**Table of Debye temperature and Poisson's ratio for crystals that contain nickel**

Listed below are 12 crystals that contain nickel. Their Debye temperature and Poisson's ratio were calculated in SevenNet 0.13.0 with SevenNet-0.

\begin{tabular}{lrr}
\hline
crystal & elastic Debye temperature (K) & Poisson's ratio \\
\hline
LiNiO2 (P4/mmm) & 590 & 0.3113 \\
Co4Ni (Immm) & 401 & 0.3082 \\
AlNi12Si2Ge (I4/mmm) & 384 & 0.3676 \\
FeCoNiRe (Pmmm) & 358 & 0.3642 \\
LiNi6P4 (P-6m2) & 356 & 0.4041 \\
MgNiCu (P3m1) & 337 & 0.3530 \\
NiPd (WC type) & 307 & 0.3664 \\
NiPtRu2 (P3m1) & 304 & 0.4003 \\
NiCu2Ir (Cm) & 298 & 0.3709 \\
NiPt3 (Cu3Au type) & 260 & 0.3752 \\
In7Ni4Sb (R3m) & 195 & 0.3810 \\
NiPd2Sb4 (Cm) & 109 & 0.4603 \\
\hline
\end{tabular}

Mostly, a crystal with a higher Poisson's ratio has a lower Debye temperature. Against the trend, LiNi6P4 has a higher Poisson's ratio than NiCu2Ir, 0.4041 against 0.3709, while its Debye temperature of 356 K is higher than the 298 K of NiCu2Ir. Likewise, AlNi12Si2Ge has a higher Poisson's ratio than MgNiCu (0.3676 against 0.3530) but a higher Debye temperature (384 K against 337 K).